This memo covers 6 sheets that contain sulfur. For each, effective electron mass and band gap were calculated with optB86b-vdW, using VASP. Before these calculations, the structures were relaxed with PBE+D3(BJ).

```
crystal	form	electron mass (mₑ)	band gap (eV)
MoS2	4 layers	0.7	0.86
Mo2Se3S	single layer	0.6	1.57
MoSeS	single layer	0.5	1.68
ZrS2	3 layers	0.5	0.95
HfS2	single layer	0.4	1.20
SnS2	single layer	0.4	1.52
```

The band gap does not follow the effective electron mass in any clear way in this set. The 3 crystals that contain molybdenum have a mean effective electron mass of 0.6 mₑ. The others average 0.4 mₑ.